Degree of spin polarisation near the Fermi level and density of states near the Fermi level for a set of crystals of two elements

This table holds calculated degree of spin polarisation near the Fermi level and density of states near the Fermi level for 13 crystals of two elements. The calculations used PBEsol and were run in FLEUR. All structures had first been relaxed using PBE. Mean atomic masses are given from the formula and are not calculation results.

```
crystal             mean atomic mass (u)  degree of spin polarisation (%)  DOS within 0.2 eV of the Fermi level (states/eV per atom)
TbTe (rock salt)                   143.3                               94                                                      6.138
Ni3Pd2 (R-3m)                       77.8                               77                                                      1.711
NiPd (P4/mmm)                       82.6                               77                                                      1.698
Ni3Pd (Cmmm)                        70.6                               68                                                      1.532
TiS (zinc blende)                   40.0                               41                                                      1.376
Co3Ag (Cu3Au type)                  71.2                               76                                                      1.192
CoCu (R-3m)                         61.2                               65                                                      0.971
Fe3Ge (Fm-3m)                       60.0                               19                                                      0.830
FeCo2 (I4/mmm)                      57.9                               52                                                      0.796
FeB (Cmcm)                          33.3                               44                                                      0.780
Fe4Pt (R-3m)                        83.7                               53                                                      0.752
Au7Mo (Im-3m)                      184.3                               11                                                      0.507
Al4Co (R-3m)                        33.4                               18                                                      0.494
```

The highest degree of spin polarisation near the Fermi level is found for TbTe, with 94 %. The lowest is found for Au7Mo, with 11 %. A higher degree of spin polarisation near the Fermi level tends to go with a higher density of states near the Fermi level. This is a tendency, not a strict rule.

Fe4Pt and TiS go against this tendency. Fe4Pt has the higher degree of spin polarisation near the Fermi level of the two (53 % against 41 %). Yet its density of states near the Fermi level is lower: 0.752 states/eV per atom against 1.376 states/eV per atom. The mean degree of spin polarisation near the Fermi level is 74 % for crystals that contain palladium, of which there are 3. For the rest it is 47 %.